Below are the change in volume per atom and distance to the site's neighbours of 11 point defects in crystals that contain germanium. The calculations used SevenNet-0 as implemented in SevenNet.

| crystal | crystal structure | defect | change in volume (%) | mean distance to neighbours (Å) |
|---|---|---|---|---|
| GeO2 | P3_221 | 16.7% N | 3.2 | 1.84 |
| SiGeO4 | Cmmm | N-doped, cell of 24 atoms | 1.0 | 1.87 |
| Ge2SiN4 | Imma | Ga-doped, cell of 28 atoms | 2.2 | 2.05 |
| Si13Ge3 | Pm | 7.69% Ga | 1.2 | 2.43 |
| ThRu2Ge2 | I4/mmm | Si-doped, cell of 25 atoms | -0.5 | 2.43 |
| CoNiSi2Ge2 | R3m | Pd-doped, cell of 24 atoms | 3.1 | 2.53 |
| Si3Ge | P3m1 | In-doped, cell of 64 atoms | 0.8 | 2.57 |
| Cu3Ge | P6_3/mmc | Ni-doped, cell of 24 atoms | -0.7 | 2.60 |
| MnAlGe | P4/nmm | Sn-doped, cell of 24 atoms | 1.7 | 2.75 |
| WSiGe | I4mm | In-doped, cell of 27 atoms | 2.4 | 2.76 |
| Hf8Al3Ge | P422 | In-doped, cell of 24 atoms | 1.5 | 2.91 |

The distance to the site's neighbours is largest for In-doped Hf8Al3Ge, at 2.91 Å, and smallest for GeO2 with 16.7% N, at 1.84 Å. Sorting the rows by distance to the site's neighbours leaves the change in volume per atom without any recognisable pattern.